Calculated substitution energy and distance to the site's neighbours of point defects in crystals that contain zinc

Each row of the table is one of 12 point defects in crystals that contain zinc. The columns give substitution energy and distance to the site's neighbours, calculated with PBEsol and the unnamed program.

| crystal | crystal structure | defect | substitution energy (eV) | mean distance to neighbours (Å) |
|---|---|---|---|---|
| MgZnGe2O6 | R3 | N-doped, cell of 40 atoms | 4.9 | 1.97 |
| ScZnAlO4 | R3m | In-doped, −3% biaxial strain in the (0001) plane, cell of 28 atoms | 2.0 | 2.11 |
| MgZn4O5 | I4/mmm | Cu-doped, cell of 50 atoms | 2.2 | 2.13 |
| KZn2BBr2O3 | R32 | Sb-doped, cell of 63 atoms | 3.4 | 2.24 |
| Zn3GaInO6 | R3m | Cd-doped, cell of 44 atoms | 2.8 | 2.25 |
| Cu2ZnSnS4 | Pmn2_1 | In-doped, cell of 32 atoms | 1.1 | 2.47 |
| BaZn2P2 | I4/mmm | Se-doped, cell of 25 atoms | -0.4 | 2.62 |
| ZnGeSb2 | I-42d | Te-doped, cell of 32 atoms | 0.1 | 2.72 |
| ZnSnP2 | I-42d | Br-doped, cell of 32 atoms | 0.9 | 2.77 |
| ZnCu2SiTe4 | I-42m | Hg-doped, cell of 32 atoms | 0.5 | 2.79 |
| BaZnSnSb2 | Cmc2_1 | Se-doped, cell of 30 atoms | -0.6 | 3.10 |
| Zn3CdAg3Sn | Pmm2 | Sb-doped, cell of 32 atoms | 0.3 | 3.17 |

For Sb-doped Zn3CdAg3Sn the distance to the site's neighbours is 3.17 Å, the largest value in the table. For N-doped MgZnGe2O6 it is 1.97 Å, the smallest value. There is a general trend between the distance to the site's neighbours and the substitution energy. It is not strict, but a larger distance to the site's neighbours mostly means a lower substitution energy. Hg-doped ZnCu2SiTe4 and Se-doped BaZn2P2 run against this tendency. Although Hg-doped ZnCu2SiTe4 has the larger distance to the site's neighbours (2.79 Å, compared with 2.62 Å for Se-doped BaZn2P2), its substitution energy of 0.5 eV is higher than the -0.4 eV of Se-doped BaZn2P2. Of the crystals in the table, 5 contain oxygen. Their average distance to the site's neighbours is 2.14 Å. For the remaining crystals the average is 2.81 Å. Every defect in this exercise is neutral. The defect energies are taken relative to the pure elements.